For 7 point defects in crystals that contain cobalt, the maximum atomic spin moment and density of states near the Fermi level were calculated with r2SCAN+rVV10 in the unnamed plane-wave code and are given in the table. All structures had been relaxed with PBEsol before the values were calculated.

```
crystal    crystal structure                                                      defect  max. spin moment of an atom (μB)  DOS within 0.4 eV of the Fermi level (states/eV per atom)
Co3Sn2S2                R-3m                          S-on-Co antisite, cell of 28 atoms                             0.746                                                        0.3
HfCoNiSi2              I-4m2                                  Cu-doped, cell of 25 atoms                             0.843                                                        0.5
ZrTiCoSi2              I-4m2                                                    11.1% Ta                             1.296                                                        0.6
Co3Ni4Cu3               P3m1                                                      25% Pd                             2.033                                                        0.8
Co3Ag3Sb2               P4mm  Ag vacancy (next to 6 Ag, 2 Co and 4 Sb), cell of 31 atoms                             2.087                                                        0.5
CoNiPd                  P3m1                                Pd vacancy, cell of 26 atoms                             2.122                                                        1.0
FeCo2Pt                 Pmmm                         Co-on-Pt antisite, cell of 32 atoms                             2.989                                                        0.9
```

The maximum atomic spin moment ranges from 0.746 μB for the S-on-Co antisite in Co3Sn2S2 to 2.989 μB for the Co-on-Pt antisite in FeCo2Pt. Crystals with a higher density of states near the Fermi level tend to have a larger maximum atomic spin moment as well. An exception is ZrTiCoSi2 with 11.1% Ta: its density of states near the Fermi level is higher than that of the Ag vacancy in Co3Ag3Sb2 (0.6 states/eV per atom against 0.5 states/eV per atom), yet its maximum atomic spin moment is smaller (1.296 μB against 2.087 μB).